**Transverse speed of sound, bulk modulus, volume per atom and Poisson's ratio in crystals of four elements**

Using MACE and the MACE-MPA-0 method, we computed the transverse speed of sound, bulk modulus, volume per atom and Poisson's ratio for 20 crystals of four elements, and the table gathers them in one place. A calculation of this sort does not reveal whether all of these crystals can be synthesised. Several may exist only on paper.

\begin{tabular}{lrrrr}
\hline
crystal & transverse speed of sound (km/s) & bulk modulus (GPa) & volume per atom (Å³) & Poisson's ratio \\
\hline
PdPt3BiSb7 (R3) & 2.0 & 87 & 23.939 & 0.3035 \\
AlIn3Sb2As2 (Cmm2) & 2.0 & 48 & 31.139 & 0.3166 \\
AlRuBi2O6 (R-3) & 2.3 & 113 & 12.063 & 0.3181 \\
Hf2FeCuO6 (R3) & 2.4 & 149 & 11.946 & 0.3659 \\
Zn3CdSeS3 (Amm2) & 2.4 & 59 & 22.494 & 0.3139 \\
Li2NbVO6 (Amm2) & 2.4 & 61 & 13.976 & 0.3731 \\
Zn2GaAgS4 (Aem2) & 2.4 & 65 & 21.251 & 0.3340 \\
Mg2SiGeAs4 (I-4) & 2.4 & 61 & 24.774 & 0.3377 \\
Mg4HfGeO8 (P3m1) & 2.7 & 100 & 11.939 & 0.3487 \\
Co2Ni6Pd3Pt (Pmm2) & 2.7 & 196 & 12.582 & 0.3172 \\
TaNbAg2O6 (R-3) & 3.0 & 164 & 12.558 & 0.3138 \\
MnCo5NiPt (Immm) & 3.1 & 180 & 11.874 & 0.2637 \\
MnFeNi9Pt (P4mm) & 3.1 & 202 & 11.616 & 0.2941 \\
Li2VBiO6 (P4/m) & 3.3 & 118 & 11.711 & 0.2880 \\
Al3InCd2O8 (R-3m) & 3.4 & 152 & 11.627 & 0.3133 \\
ZrHf2TiN4 (C2/m) & 3.6 & 261 & 11.377 & 0.2811 \\
Si3GeSnC3 (Pmm2) & 3.7 & 136 & 14.150 & 0.3052 \\
ZrHfTi2Si4 (Pm) & 3.9 & 155 & 16.163 & 0.2451 \\
ZrHfTi4N6 (C2/m) & 4.3 & 253 & 10.464 & 0.2790 \\
ZrNbCN (P4/nmm) & 4.5 & 289 & 11.817 & 0.2787 \\
\hline
\end{tabular}

No crystal here exceeds Li2NbVO6 in Poisson's ratio, which reaches 0.3731, and none falls below ZrHfTi2Si4, at 0.2451. There is a general tendency in the table for a higher Poisson's ratio to go along with a lower transverse speed of sound. One exception is Mg4HfGeO8. Its Poisson's ratio of 0.3487 is higher than the 0.3035 of PdPt3BiSb7, but its transverse speed of sound, at 2.7 km/s, is higher than that of PdPt3BiSb7, at 2.0 km/s. Although AlIn3Sb2As2 and Al3InCd2O8 share almost the same Poisson's ratio, 0.3166 and 0.3133, the transverse speed of sound of AlIn3Sb2As2 is 2.0 km/s and that of Al3InCd2O8 is 3.4 km/s. If we separate the 3 crystals that contain titanium from the rest, the mean Poisson's ratio comes to 0.2684 for that group and 0.3168 for the others.